Computed minimum direct gaps of crystals that contain germanium

For 13 crystals that contain germanium, the minimum direct gaps given here come from PBE+D3(BJ) calculations run in CP2K. All crystal structures are those relaxed with r2SCAN before the present runs. The mean atomic mass needs no calculation of the crystal and is derived from the formula alone.

| crystal | mean atomic mass (u) | minimum direct gap (eV) |
|---|---|---|
| Si11GeN16 (P1) | 22 | 4.534 |
| Sr2MgGe2O7 (P-42_1m) | 38 | 3.907 |
| Si3GeSeN4O (P1) | 31 | 3.686 |
| Mg2Ge3O8 (C2/m) | 30 | 3.547 |
| GeO2 (P6_222) | 35 | 3.353 |
| GeO2 (Pccn) | 35 | 3.295 |
| SiGe5N8 (Pm) | 36 | 2.590 |
| Li4Cd2GeSnS8 (Pm) | 44 | 2.176 |
| In2Ge2O7 (Fd-3m) | 44 | 1.506 |
| Ge5SnN8 (R-3m) | 42 | 1.405 |
| SiGeSn2O8 (Pmmm) | 39 | 1.337 |
| GeP2H5CI3 (Amm2) | 44 | 1.039 |
| K2GeBr6 (P4/mnc) | 70 | 0.925 |

The minimum direct gap of Si11GeN16, 4.534 eV, is the largest minimum direct gap listed, while that of K2GeBr6, 0.925 eV, is the smallest minimum direct gap. In general, the mean atomic mass is lower where the minimum direct gap is larger. Li4Cd2GeSnS8 and SiGeSn2O8 go against this tendency: Li4Cd2GeSnS8 has the larger minimum direct gap (2.176 eV against 1.337 eV), yet its mean atomic mass is higher (44 u against 39 u). Averaged over the 3 crystals that contain tin, the minimum direct gap is 1.639 eV, compared with 2.838 eV for the rest.